Below you'll find mean nearest-neighbour distance and band gap for 12 crystals of space group P-4m2. These are calculated values (vdW-DF-cx, run in SIESTA). The mean atomic mass column comes straight from the formula, not from the calculations.

| crystal | mean atomic mass (u) | mean nearest-neighbour distance (Å) | band gap (eV) |
|---|---|---|---|
| AlGaIn2Sb4 | 101.7 | 2.74 | 0.0 |
| WSiC2 | 59.0 | 1.96 | 0.0 |
| HfSn3O8 | 55.2 | 2.07 | 0.9 |
| Cd2TeSe | 107.8 | 2.69 | 0.5 |
| In2AsP | 83.9 | 2.61 | 0.0 |
| Si7Ge | 33.7 | 2.38 | 0.5 |
| AlIn2AuSb4 | 117.6 | 2.74 | 0.0 |
| GaAgSe2 | 83.9 | 2.51 | 0.0 |
| AgGaS2 | 60.4 | 2.37 | 0.7 |
| Al2AsP | 40.0 | 2.42 | 1.2 |
| GeSnPb2 | 151.4 | 2.83 | 0.0 |
| MoSiC2 | 37.0 | 1.95 | 0.0 |

Crystals with a higher mean atomic mass mostly have a larger mean nearest-neighbour distance as well, though not in every case. One exception is WSiC2 compared with Si7Ge: the mean atomic mass of WSiC2 is higher (59.0 u against 33.7 u), but its mean nearest-neighbour distance is smaller, at 1.96 Å against 2.38 Å.